## Mean nearest-neighbour distance, Young's modulus, longitudinal speed of sound and transverse speed of sound of crystals that contain aluminium

Calculations with PBEsol in the unnamed code were carried out for 13 crystals that contain aluminium. The table lists the resulting mean nearest-neighbour distance, Young's modulus, longitudinal speed of sound and transverse speed of sound.

```
crystal,structure,mean nearest-neighbour distance (Å),Young's modulus (GPa),longitudinal speed of sound (km/s),transverse speed of sound (km/s)
ZnAl2O4,spinel,1.9211,265.67,8.6,4.75
TaAlO4,Pnc2,1.8906,241.33,6.7,3.51
Ti2Al5Ag,Amm2,2.7425,159.12,6.6,3.74
ScAlIn2N4,Cm,2.0018,151.07,6.5,3.24
Al5Cu,I4/mcm,2.5715,102.26,6.4,3.39
AlIn3N4,P3m1,2.0500,161.16,6.1,3.13
Al4NiIr2Ru,Pmmm,2.5478,309.98,6.1,3.42
Al2GaIn2P5,R3m,2.3939,102.19,5.9,3.25
AlCu2Ru,P-3m1,2.5755,195.32,5.8,2.98
ThLuAl6,P-6m2,2.8275,120.81,5.0,2.82
Sr2Al3Ge3PbH3,R3,2.1109,89.30,4.5,2.70
AlGa3InSb5,R3m,2.6649,67.89,4.0,2.24
NaLiAl2Se4,C222_1,2.4522,23.84,3.4,1.63
```

The transverse speed of sound was highest for ZnAl2O4 (4.75 km/s) and lowest for NaLiAl2Se4 (1.63 km/s). As a rule, where the transverse speed of sound was higher, the longitudinal speed of sound was higher too. Al4NiIr2Ru and ScAlIn2N4 went against this trend. Al4NiIr2Ru had the higher transverse speed of sound of the two (3.42 km/s against 3.24 km/s), yet its longitudinal speed of sound was lower: 6.1 km/s against 6.5 km/s.